None of the values in this table are measured. The maximum gap near the Fermi level and maximum atomic spin moment of these 6 point defects in crystals that contain fluorine come from SCAN calculations carried out in VASP. Before these calculations, the structures had been relaxed with PBE, which is not the method used for the values here.

| crystal | crystal structure | defect | max. gap near the Fermi level (eV) | max. spin moment of an atom (μB) |
|---|---|---|---|---|
| Cs2NaYF6 | Fm-3m | 16.7% S | 4.057 | 0.55 |
| CaClF | P6_3/mmc | H interstitial, cell of 25 atoms | 2.727 | 0.35 |
| CaAlF5 | C2/c | Pb-doped, cell of 28 atoms | 4.635 | 0.32 |
| LiMnF3 | P6_322 | F interstitial, cell of 31 atoms | 1.928 | 4.63 |
| Rb2SnF6 | P-3 | F vacancy, cell of 26 atoms | 3.138 | 0.41 |
| Na2LiF3 | P-3m1 | Na vacancy, cell of 23 atoms | 7.460 | 0.12 |

In most cases, going to a crystal with a larger maximum gap near the Fermi level brings a smaller maximum atomic spin moment. The tendency does not hold everywhere. Take Cs2NaYF6 with 16.7% S and the H interstitial in CaClF: Cs2NaYF6 with 16.7% S has the larger maximum gap near the Fermi level, 4.057 eV against 2.727 eV, but its maximum atomic spin moment of 0.55 μB is larger than the 0.35 μB of the H interstitial in CaClF. The largest maximum atomic spin moment in the table belongs to the F interstitial in LiMnF3, at 4.63 μB, and the smallest to the Na vacancy in Na2LiF3, at 0.12 μB.